# Calculated density of states near the Fermi level and net spin moment per atom of crystals of space group P-6m2

For 10 crystals of space group P-6m2 we calculated the density of states near the Fermi level and net spin moment per atom with LDA in FLEUR MaX-R8.1, and the results are in the table below. Before these calculations, all structures were relaxed with PBE+D3(BJ). The mean atomic mass in the table comes straight from the formula, not from the calculations.

| crystal | mean atomic mass (u) | DOS within 0.2 eV of the Fermi level (states/eV per atom) | net moment per atom (μB) |
|---|---|---|---|
| ReWSe4 | 114.32 | 0.6 | 0.000 |
| VSbSe4 | 81.43 | 0.6 | 0.121 |
| ReMoTe4 | 132.09 | 0.6 | 0.000 |
| VSbS4 | 50.16 | 0.7 | 0.093 |
| NbFeS4 | 46.17 | 0.7 | 0.212 |
| TaReS4 | 82.57 | 0.7 | 0.000 |
| TiReSe4 | 91.66 | 0.8 | 0.000 |
| MoAsF | 63.29 | 0.8 | 0.113 |
| MoPF | 48.64 | 0.9 | 0.098 |
| MoSbF | 78.90 | 0.9 | 0.312 |

Replacing one element by the next one down its group raises the net spin moment per atom each time (MoPF 0.098 μB, MoAsF 0.113 μB, MoSbF 0.312 μB). On the whole, the mean atomic mass and the net spin moment per atom move in opposite directions: a higher mean atomic mass tends to come with a smaller net spin moment per atom. The trend breaks for VSbSe4 and VSbS4. VSbSe4 has a mean atomic mass of 81.43 u and VSbS4 one of 50.16 u, yet the net spin moment per atom is 0.121 μB for VSbSe4 and 0.093 μB for VSbS4, so larger for VSbSe4. The 4 crystals that contain rhenium have a mean net spin moment per atom of 0.000 μB, the others one of 0.158 μB.